**Calculated volume per atom, formation energy and net spin moment per atom of crystals of space group P3**

The volume per atom, formation energy and net spin moment per atom given here for 11 crystals of space group P3 were calculated, with PBE+U as the method and VASP as the code.

```
crystal       volume per atom (Å³)  formation energy (eV/atom)  net moment per atom (μB)
Y2CrAg3F12                   12.97                       -2.96                       0.2
Eu3Si6N4O9                   13.53                       -2.73                       1.0
Gd6MgSi2S14                  21.52                       -1.96                       1.8
NiI3O9                       15.09                       -0.80                       0.1
Li14MnCoO9                    9.49                       -2.00                       0.3
Na14MnNiO9                   14.60                       -1.49                       0.3
Fe4SiO7                      11.01                       -1.97                       0.1
Na14MnCoO9                   14.62                       -1.51                       0.3
La3Fe5SiO14                  13.33                       -2.65                       0.2
Na11Mn2Tl3O9                 17.57                       -1.41                       0.4
Mn2Ag14O9                    16.37                       -0.50                       0.0
```

The highest formation energy belongs to Mn2Ag14O9, at -0.50 eV/atom. The lowest belongs to Y2CrAg3F12, at -2.96 eV/atom. The formation energy and the volume per atom broadly follow each other in this table: where one is higher, the other is mostly larger. An example that does not fit is NiI3O9, whose formation energy (-0.80 eV/atom) is higher than that of Gd6MgSi2S14 (-1.96 eV/atom), although its volume per atom (15.09 Å³) is smaller than that of Gd6MgSi2S14 (21.52 Å³).